# Elastic constant C13 and Young's modulus calculated for crystals that contain copper

Calculations with PBEsol, run in GPAW, gave the elastic constant C13 and Young's modulus of 11 crystals that contain copper, which are listed in the table.

| crystal | C13 (GPa) | Young's modulus (GPa) |
|---|---|---|
| CuIr (WC type) | 157 | 262 |
| Al2CuIr (P4/mmm) | 152 | 212 |
| AlCu2Pt (P-3m1) | 110 | 179 |
| CuIr2 (I4/mcm) | 233 | 146 |
| GaCuS2 (P4/mmm) | 75 | 131 |
| BeCuS2 (P-4m2) | 80 | 94 |
| Al3CuAg (P3m1) | 57 | 80 |
| AlCuSe2 (R-3m) | 40 | 46 |
| Cu2BrCl (P3m1) | 46 | 32 |
| CuAgCl2 (P3m1) | 49 | 15 |
| CuAgCl2 (P-4m2) | 51 | 12 |

The Young's modulus ranged from 12 GPa for CuAgCl2 (P-4m2) to 262 GPa for CuIr, so these two crystals had the lowest and the highest Young's modulus in the set. A higher Young's modulus tended to go with a higher elastic constant C13 in this set.

AlCuSe2 did not follow this tendency. Its Young's modulus was higher than that of CuAgCl2 (P-4m2) (46 GPa against 12 GPa), yet its elastic constant C13 was lower, at 40 GPa against 51 GPa. A mean Young's modulus of 207 GPa was found for the 3 crystals that contain iridium, and one of 74 GPa for all others.